Films that contain aluminium: ionisation energy and electron affinity

Each row of the table is one of 12 films that contain aluminium, and the columns give the ionisation energy and electron affinity. These numbers were not measured but calculated, with PBE in SIESTA 5.4.2. The crystal structures used here were relaxed beforehand with a different method, PBEsol.

```
crystal             crystal structure   film  ionisation energy (eV)  electron affinity (eV)
AlGaAsN(11-20)                   P3m1  7.1 Å                     4.9                    4.25
Al6SeC3S2(10-10)                 P31m  5.2 Å                     4.3                    3.53
AlGaSbP(11-20)                    R3m  6.2 Å                     4.9                    4.84
Al2Ga2InSb5(11-20)                R3m  6.6 Å                     4.6                    4.54
Al2Ga3As2P3(100)                 Imm2  7.8 Å                     5.2                    4.02
MgAlInO4(11-20)                   R3m  4.9 Å                     5.5                    3.75
AlGaInAs3(11-20)                 P3m1  8.2 Å                     5.0                    3.85
Al2Ga3AsP4(010)                    Cm  7.8 Å                     5.3                    4.11
ScAlN2(10-10)                    R-3m  4.4 Å                     3.2                    3.06
ScAl2Ga3N6(10-10)                P31m  9.7 Å                     5.9                    3.51
Al4GaSb4P(11-20)                  R3m  6.4 Å                     4.8                    4.75
AlGa4SbAs4(010)                    Cm  4.1 Å                     5.1                    3.47
```

Sorting the crystals by ionisation energy does not bring any order into the electron affinity. In this table, the two properties are not clearly related.